## Computed formation energy, density, volume per atom and bulk modulus for crystals of space group P-3m1

This table brings together 16 crystals of space group P-3m1 and reports their formation energy, density, volume per atom and bulk modulus, which we compute with rVV10 in the unnamed plane-wave code.

| crystal | formation energy (eV/atom) | density (g/cm³) | volume per atom (Å³) | bulk modulus (GPa) |
|---|---|---|---|---|
| Y2Ge2Te5 | −0.775 | 5.5 | 32.195 | 33.6 |
| In2GeBi2Te7 | −0.202 | 6.7 | 33.362 | 34.3 |
| CdSb4Te7 | −0.151 | 6.2 | 33.292 | 37.7 |
| VCrTe4 | −0.183 | 6.4 | 26.601 | 38.9 |
| TaWTe4 | −0.097 | 8.8 | 27.448 | 39.1 |
| PtSn3Se8 | −0.313 | 6.4 | 25.536 | 39.5 |
| Hf3NbS8 | −1.529 | 5.6 | 21.941 | 40.7 |
| Si2SeS3 | −0.507 | 3.3 | 19.611 | 43.6 |
| Sc2Ge2Se3S2 | −1.099 | 4.3 | 23.048 | 44.4 |
| PtSnS4 | −0.474 | 5.7 | 21.329 | 44.7 |
| WTeSe | −0.185 | 9.0 | 23.931 | 45.5 |
| TaWSe4 | −0.584 | 8.5 | 22.169 | 49.7 |
| PtTeSe | −0.322 | 9.2 | 24.107 | 54.6 |
| TaWS4 | −1.011 | 7.1 | 19.334 | 57.6 |
| Co2CCl2 | −0.134 | 4.8 | 13.935 | 60.9 |
| Ga2Fe2O5 | −1.499 | 5.4 | 11.416 | 104.1 |

A higher bulk modulus usually goes with a smaller volume per atom, although the trend is not strict. Compare PtTeSe with Si2SeS3: the bulk modulus of PtTeSe, 54.6 GPa, exceeds that of Si2SeS3, 43.6 GPa, yet the volume per atom of PtTeSe, 24.107 Å³, is larger than the 19.611 Å³ of Si2SeS3. Another pair runs against the tendency. Although WTeSe shows the higher bulk modulus (45.5 GPa, compared with 40.7 GPa for Hf3NbS8), its volume per atom of 23.931 Å³ is larger than that of Hf3NbS8 (21.941 Å³).